Table: elastic constant C33 and Poisson's ratio of crystals of space group P-6m2

The table lists elastic constant C33 and Poisson's ratio for 9 crystals of space group P-6m2, calculated with SevenNet-l3i5 in SevenNet.

```
crystal     C33 (GPa)  Poisson's ratio
HfTiN2            572            0.300
Al2CuAuO4         437            0.330
CrNi3             424            0.369
Ni5CuRu           308            0.352
Sc2GaInO6         219            0.336
Al3Cu5            214            0.402
AlGaIn2S6         112            0.350
Na2VZnO4           62            0.404
Mg2Zn2AgAu         61            0.424
```

The elastic constant C33 tends to fall as the Poisson's ratio rises, with some exceptions. Not every pair follows this. For CrNi3 the Poisson's ratio is 0.369, for Sc2GaInO6 it is 0.336, yet the elastic constant C33 of CrNi3, at 424 GPa, is higher than the 219 GPa of Sc2GaInO6. Mg2Zn2AgAu has the highest Poisson's ratio (0.424), HfTiN2 the lowest (0.300).